# Crystals of space group Fm-3m compared by net spin moments per atom

The rows hold 8 crystals of space group Fm-3m. Their net spin moments per atom are calculated values, obtained with PBEsol in CP2K. Before these calculations, each structure was relaxed with r2SCAN. The mean atomic mass was not computed. It is read off the chemical formula.

```
crystal    net moment per atom (μB)  mean atomic mass (u)
K3MoI6                        0.000                    97
NiWPb2O6                      0.200                    75
Ba2HfRuO6                     0.200                    65
Ba2AlOsO6                     0.286                    59
Ba2CoMoO6                     0.300                    53
Ba2NbFeO6                     0.499                    52
Sr2NiWO6                      0.200                    51
K3MoCl6                       0.000                    43
```

- Mean atomic mass and net spin moment per atom show no clear relation in this table.
- Averaged over the 4 crystals that contain barium, the net spin moment per atom is 0.321 μB. Over all other crystals it is 0.100 μB.
- Ba2NbFeO6 and Sr2NiWO6 match in mean atomic mass (52 u, 51 u) but not in net spin moment per atom (0.499 μB, 0.200 μB).